Calculated values of formation energy and minimum direct gap across crystals that contain gallium

The table that follows reports the formation energy and minimum direct gap of 18 crystals that contain gallium, each calculated with PBEsol in ABINIT 10.8.3.

| crystal | structure | formation energy (eV/atom) | minimum direct gap (eV) |
|---|---|---|---|
| KGaSiO4 | P6_3 | -2.39 | 4.12 |
| KGaGeO4 | P6_3 | -1.87 | 3.34 |
| GaBN2 | P3m1 | -0.59 | 3.32 |
| LiGaO2 | Pna2_1 | -2.07 | 3.30 |
| Al5Ga3N8 | P1 | -1.18 | 3.26 |
| AlGaO3 | R-3c | -2.43 | 3.04 |
| Sc2GaN3 | P3m1 | -1.31 | 2.47 |
| AlGa3O6 | Pm | -2.11 | 2.30 |
| Al2GaP3 | Cc | -0.52 | 1.81 |
| YGaN2 | Cm | -1.01 | 1.39 |
| Y3ScGa2N6 | C2/m | -1.24 | 1.23 |
| GaCu2BiO4 | P-3m1 | -0.93 | 1.18 |
| Ga5InAs3P3 | Pm | -0.32 | 0.72 |
| Ga5SbP4 | I-4m2 | -0.31 | 0.68 |
| GaBAsN | Pmn2_1 | -0.31 | 0.63 |
| GaIn2P3 | P3m1 | -0.24 | 0.52 |
| GaIn4BN6 | P3 | -0.14 | 0.32 |
| Al2Ga2SbAs3 | Amm2 | -0.28 | 0.31 |

The formation energy ranges from -2.43 eV/atom for AlGaO3 up to -0.14 eV/atom for GaIn4BN6. Crystals with a larger minimum direct gap tend to have a lower formation energy. An exception is GaBN2: its minimum direct gap is larger than that of AlGa3O6 (3.32 eV against 2.30 eV), yet its formation energy is higher (-0.59 eV/atom against -2.11 eV/atom).